# Density, formation energy and mean nearest-neighbour distance for a set of crystals that contain mercury

For 11 crystals that contain mercury, we calculated density, formation energy and mean nearest-neighbour distance with AM05, using VASP. The results are given in the following table.

```json
[
  {"crystal": "Hg4Se3S", "structure": "Pm-3m", "density (g/cm³)": 9.92, "formation energy (eV/atom)": -0.05, "mean nearest-neighbour distance (Å)": 2.82},
  {"crystal": "Hg5Se2S3", "structure": "I-4m2", "density (g/cm³)": 7.69, "formation energy (eV/atom)": -0.17, "mean nearest-neighbour distance (Å)": 2.59},
  {"crystal": "Hg4Te3Se", "structure": "R3m", "density (g/cm³)": 7.81, "formation energy (eV/atom)": -0.18, "mean nearest-neighbour distance (Å)": 2.77},
  {"crystal": "HgTe", "structure": "zinc blende", "density (g/cm³)": 7.78, "formation energy (eV/atom)": -0.18, "mean nearest-neighbour distance (Å)": 2.83},
  {"crystal": "CdHgSbCl", "structure": "P3m1", "density (g/cm³)": 5.72, "formation energy (eV/atom)": -0.19, "mean nearest-neighbour distance (Å)": 2.70},
  {"crystal": "CdHgPCl", "structure": "P3m1", "density (g/cm³)": 5.57, "formation energy (eV/atom)": -0.20, "mean nearest-neighbour distance (Å)": 2.54},
  {"crystal": "CdHgAsCl", "structure": "P3m1", "density (g/cm³)": 5.82, "formation energy (eV/atom)": -0.22, "mean nearest-neighbour distance (Å)": 2.60},
  {"crystal": "GaInHgTe4", "structure": "I-4", "density (g/cm³)": 6.36, "formation energy (eV/atom)": -0.28, "mean nearest-neighbour distance (Å)": 2.70},
  {"crystal": "In2HgTe4", "structure": "I-42m", "density (g/cm³)": 6.34, "formation energy (eV/atom)": -0.28, "mean nearest-neighbour distance (Å)": 2.82},
  {"crystal": "AgHgSCl", "structure": "Pmma", "density (g/cm³)": 6.09, "formation energy (eV/atom)": -0.30, "mean nearest-neighbour distance (Å)": 2.47},
  {"crystal": "NaHgCl2", "structure": "P4/mmm", "density (g/cm³)": 4.86, "formation energy (eV/atom)": -0.97, "mean nearest-neighbour distance (Å)": 2.80}
]
```

When the crystals are compared pairwise, the one with the higher formation energy mostly has the higher density too. Not every pair follows the rule. For CdHgSbCl the formation energy is −0.19 eV/atom and for GaInHgTe4 it is −0.28 eV/atom, yet the density of CdHgSbCl (5.72 g/cm³) is lower than that of GaInHgTe4 (6.36 g/cm³). The same kind of deviation is seen between CdHgPCl and AgHgSCl. The formation energy of CdHgPCl is higher than that of AgHgSCl (−0.20 eV/atom and −0.30 eV/atom), and yet the density of CdHgPCl is lower, at 5.57 g/cm³ against 6.09 g/cm³. At the upper end of the density column stands Hg4Se3S with 9.92 g/cm³. At the lower end stands NaHgCl2 with 4.86 g/cm³.